Calculated band gaps for crystals of space group R32 that contain oxygen

For 10 crystals of space group R32 that contain oxygen, the band gaps given here come from AM05 calculations run in VASP 6.6.1. Before these calculations, all structures had been relaxed with PBE. The mean atomic mass is not a calculated result but follows from the formula.

```
crystal    mean atomic mass (u)  band gap (eV)
LaYAl2O6                   37.8            4.5
BaHfAl2O6                  46.6            3.1
BaZrAl2O6                  37.9            3.0
BaTiAl2O6                  33.5            1.6
BaAl2SnO6                  40.6            0.3
HfTi2PbO6                  57.7            0.0
SrHfTi2O6                  45.8            0.0
CaLaSn2O6                  51.2            0.0
BaHfTi2O6                  50.8            0.0
LaSn2PbO6                  68.0            0.0
```

In BaTiAl2O6 1.6 eV, BaZrAl2O6 3.0 eV, BaHfAl2O6 3.1 eV, one element moves down its group and the band gap rises throughout. The band gap tends to run against the mean atomic mass: a higher mean atomic mass usually comes with a smaller band gap. The tendency does not hold for BaHfAl2O6 and BaTiAl2O6. With a higher mean atomic mass (46.6 u against 33.5 u), BaHfAl2O6 still has a larger band gap (3.1 eV against 1.6 eV). The mean band gap is 2.5 eV for the 5 crystals that contain aluminium and 0.0 eV for all others. A close mean atomic mass, 46.6 u against 45.8 u, does not give BaHfAl2O6 and SrHfTi2O6 a close band gap, which is 3.1 eV against 0.0 eV.